**Table of mean nearest-neighbour distance and surface energy for films that contain chromium**

We calculate the mean nearest-neighbour distance and surface energy of 9 films that contain chromium with MACE-MPA-0, using MACE 0.3.16, and collect the results in the table below.

```
crystal,crystal structure,film,mean nearest-neighbour distance (Å),surface energy (J/m²)
KCrS2(11-20),R-3m,3.6 Å,2.51,0.3
TiCrSe2(10-10),P-3m1,6.4 Å,2.58,0.4
ZrCrN2(110),P4/mmm,6.6 Å,2.13,1.1
ZnCrFeCo(110),F-43m,4.1 Å,2.41,1.4
TiCrCN(110),P4/mmm,4.2 Å,1.98,1.5
Cr2AlCo(110),F-43m,4.0 Å,2.37,2.0
CrB4(110),Immm,4.9 Å,1.76,2.2
Hf2CrN3(10-10),P-3m1,8.2 Å,2.05,2.3
Ti2CrN3(10-10),P-3m1,7.7 Å,1.95,2.4
```

In general, a higher surface energy goes with a smaller mean nearest-neighbour distance in this table. Compare TiCrSe2(10-10) and KCrS2(11-20): the surface energy is 0.4 J/m² for TiCrSe2(10-10) and 0.3 J/m² for KCrS2(11-20), while the mean nearest-neighbour distance is 2.58 Å and 2.51 Å. So TiCrSe2(10-10) has the higher surface energy but a larger mean nearest-neighbour distance. The mean nearest-neighbour distance is largest for TiCrSe2(10-10), at 2.58 Å, and smallest for CrB4(110), at 1.76 Å.